### Crystals of space group R-3m that contain antimony: lattice parameter a and density

Listed here are 9 crystals of space group R-3m that contain antimony with their lattice parameter a and density. The values come from calculations with LDA, run in VASP 6.6.1. Only the formula is needed for the mean atomic mass, which is therefore not a result of the calculations.

```
crystal	mean atomic mass (u)	a (Å)	density (g/cm³)
Ga2SbP	73.0	3.65	6.30
Al2SbP	51.7	3.66	4.50
In2SbP	95.6	3.92	6.82
NaSbF4	36.8	3.94	4.56
Mn2Co4SnSb	73.3	4.14	9.70
Sb2Te3	125.3	4.26	6.73
GaSb	95.7	4.29	5.67
SnSb2Te4	124.7	4.30	6.72
Sb	121.8	4.31	6.87
```

A larger lattice parameter a goes, on the whole, with a higher mean atomic mass. Against the trend, NaSbF4 combines a larger lattice parameter a than Ga2SbP (3.94 Å versus 3.65 Å) with a lower mean atomic mass (36.8 u versus 73.0 u).